**Table of density and volume per atom for crystals of space group C2/m**

Calculated with PBE in VASP, the density and volume per atom of 12 crystals of space group C2/m are set out below. Mean atomic masses are taken from the formulae and do not come from the calculations.

```
crystal   density (g/cm³)  volume per atom (Å³)  mean atomic mass (u)
Hf2B2O               10.5                  12.4                  78.9
Ta2Si3                9.2                  16.1                  89.2
Nb                    8.5                  18.1                  92.9
AlNi5                 7.8                  11.4                  53.4
CuSb2                 7.3                  23.3                 102.4
AlRuN                 7.2                  10.9                  47.4
CaPb2F6               6.3                  16.6                  63.2
TiTe2                 6.0                  27.9                 101.0
Sb5S2                 5.4                  29.6                  96.1
MgGe2                 4.4                  21.2                  56.5
BeTlCl2               4.2                  27.8                  71.1
MgAl2Cl2              2.0                  25.3                  29.8
```

On the whole, a larger volume per atom goes with a lower density. Ta2Si3 is an exception: its volume per atom is larger than that of AlRuN (16.1 Å³ against 10.9 Å³), yet its density is higher (9.2 g/cm³ against 7.2 g/cm³). With a mean atomic mass of 89.2 u against 47.4 u for AlRuN, Ta2Si3 ends up the denser of the pair despite its larger volume per atom. Because density is mean atomic mass divided by volume per atom, the heavier atoms account for this entirely. Sb5S2 and MgAl2Cl2 likewise break the trend. The volume per atom of Sb5S2 is larger, at 29.6 Å³ compared with 25.3 Å³, whereas its density is higher: 5.4 g/cm³ against 2.0 g/cm³ for MgAl2Cl2. The higher density of Sb5S2 compared with MgAl2Cl2, despite its larger volume per atom, comes from its heavier atoms. Their mean mass is 96.1 u, whereas for MgAl2Cl2 it is 29.8 u, and density is mean atomic mass over volume per atom. The largest volume per atom in the table belongs to Sb5S2, at 29.6 Å³, and the smallest to AlRuN, at 10.9 Å³.

With PBE, calculated volumes are generally slightly above the measured values, so the densities come out slightly low.